## Crystals of space group P6_3/mmc: density of states near the Fermi level and volume per atom

The table lists the density of states near the Fermi level and volume per atom of 17 crystals of space group P6_3/mmc, calculated with LDA in SIESTA. No calculation is involved in the mean atomic mass. It is fixed by the formula.

| crystal | DOS within 0.2 eV of the Fermi level (states/eV per atom) | volume per atom (Å³) | mean atomic mass (u) |
|---|---|---|---|
| Zr2InC | 0.3 | 17.576 | 77.3 |
| ZrAs | 0.3 | 19.695 | 83.1 |
| Li2Pt | 0.2 | 12.490 | 69.7 |
| Mg2HgPt | 0.4 | 18.600 | 111.1 |
| TaAs | 0.5 | 20.895 | 127.9 |
| NbSe2 | 0.9 | 20.961 | 83.6 |
| TaC | 0.4 | 12.631 | 96.5 |
| Ti2Sn | 0.6 | 17.349 | 71.5 |
| NiPdGe | 0.6 | 12.977 | 79.2 |
| Ti2In | 1.3 | 17.454 | 70.2 |
| Ti2CS | 0.2 | 11.904 | 35.0 |
| TiC | 0.1 | 11.607 | 29.9 |
| TaGe | 0.8 | 20.975 | 126.8 |
| Zr2InB | 0.7 | 18.762 | 77.0 |
| ReB2 | 0.2 | 8.870 | 69.3 |
| SiS2 | 0.2 | 16.937 | 30.7 |
| Hf2InC | 0.2 | 16.747 | 121.0 |

- TaGe has the largest volume per atom in the table (20.975 Å³), and ReB2 has the smallest volume per atom (8.870 Å³).
- A larger volume per atom mostly goes with a higher density of states near the Fermi level.
- Zr2InC and NiPdGe do not follow this: Zr2InC has the larger volume per atom (17.576 Å³ against 12.977 Å³), but its density of states near the Fermi level is lower (0.3 states/eV per atom against 0.6 states/eV per atom).
- A similar volume per atom does not imply a similar density of states near the Fermi level: Zr2InC has 17.576 Å³ and 0.3 states/eV per atom, Ti2In has 17.454 Å³ and 1.3 states/eV per atom.